# Results for crystals that contain zirconium: mean nearest-neighbour distance and density

For 9 crystals that contain zirconium, the mean nearest-neighbour distance and density given here were obtained from calculations with PET-MAD-S 1.6+D3(BJ), performed in UPET 0.3.1. The mean atomic mass requires no calculation of the crystal, since it is fixed by the chemical formula.

| crystal | structure | mean nearest-neighbour distance (Å) | mean atomic mass (u) | density (g/cm³) |
|---|---|---|---|---|
| ZrBr4 | P2/c | 2.5488 | 82.17 | 4.255 |
| ZrHf4S10 | C2/m | 2.5408 | 75.05 | 5.556 |
| Zr4As4C | I4/mmm | 2.5076 | 75.18 | 4.822 |
| Zr3TiO8 | I4/mmm | 2.1375 | 37.46 | 5.959 |
| ZrPtSe4 | P2/m | 2.5789 | 100.36 | 7.156 |
| ZrSiO4 | I4_1/a | 1.7302 | 30.55 | 5.194 |
| ZrHf3Se2S6 | Pm | 2.5626 | 81.42 | 5.839 |
| ZrHfSe4 | C2/m | 2.6679 | 97.60 | 6.414 |
| ZrPbN2 | P3m1 | 2.1283 | 81.61 | 6.947 |

The values of the mean nearest-neighbour distance span the interval between 1.7302 Å, found for ZrSiO4, and 2.6679 Å, found for ZrHfSe4. Crystals with a higher mean atomic mass generally have a larger mean nearest-neighbour distance as well, although the relation is not strict. One deviation concerns ZrPbN2 and ZrHf4S10. The mean atomic mass is higher for ZrPbN2, at 81.61 u against 75.05 u, but the mean nearest-neighbour distance of ZrPbN2, 2.1283 Å, is smaller than that of ZrHf4S10, 2.5408 Å.